### Shear modulus, density, formation energy and mean nearest-neighbour distance for a set of crystals that contain niobium

For 9 crystals that contain niobium, I calculated the shear modulus, density, formation energy and mean nearest-neighbour distance with PET-OMAD-S in UPET. The results are in the table below.

```
crystal     structure  shear modulus (GPa)  density (g/cm³)  formation energy (eV/atom)  mean nearest-neighbour distance (Å)
NbVC2             P-6               104.74            6.357                     -0.0526                                2.014
TaNb2V3C6         P-6               108.18            7.472                     -0.0619                                2.015
Nb4C3N          Pm-3m               139.78            8.036                     -0.7728                                2.217
NbMo3            P2/m                80.32           10.004                     -0.0567                                2.727
TaNb2N3           R32               192.90           10.613                     -1.3561                                2.212
TaNbN2             C2               192.10           11.746                     -1.2939                                2.201
TaNbN              Cm               114.85           12.114                     -1.0827                                2.139
NbWMo2             Pm                87.49           12.234                     -0.0629                                2.731
Nb2PtIrMo4         Pm                90.37           12.662                     -0.2158                                2.562
```

The shear modulus and the formation energy tend to move in opposite directions: crystals with a higher shear modulus mostly show a lower formation energy. This does not hold for NbVC2 and NbWMo2. The shear modulus of NbVC2 is higher, at 104.74 GPa against 87.49 GPa, but its formation energy is higher, at -0.0526 eV/atom against -0.0629 eV/atom. The mean shear modulus is 159.91 GPa for the 4 crystals that contain nitrogen, against 94.22 GPa for the rest.